Calculated with PBEsol in SIESTA 5.4.2, the minimum direct gaps of 9 crystals that contain silicon are set out below. The structures used had previously been relaxed with HSE06. The mean atomic mass requires no calculation, being determined by the formula.

```
crystal     structure  mean atomic mass (u)  minimum direct gap (eV)
CdAg2SiTe4      I-42m                 108.3                      0.3
CdAg2SiTe4        I-4                 108.3                      0.7
ZnAg2SiTe4        I-4                 102.5                      0.7
MgAg2SiTe4        I-4                  97.3                      1.0
Cu2SiS3        Cmc2_1                  41.9                      1.7
ZnSiN2         Pna2_1                  30.4                      3.9
Si3GeC2        Cmc2_1                  30.2                      1.4
MgSiO3           Cmcm                  20.1                      5.0
Si2N2O         Cmc2_1                  20.0                      5.1
```

At 5.1 eV, the minimum direct gap of Si2N2O is the largest in the table. The minimum direct gap of CdAg2SiTe4 (I-42m), at 0.3 eV, is the smallest. On the whole, a higher mean atomic mass goes with a smaller minimum direct gap. One departure from the tendency involves Cu2SiS3 and Si3GeC2. Although Cu2SiS3 has the higher mean atomic mass of the two, at 41.9 u against 30.2 u, its minimum direct gap of 1.7 eV is larger than the 1.4 eV of Si3GeC2.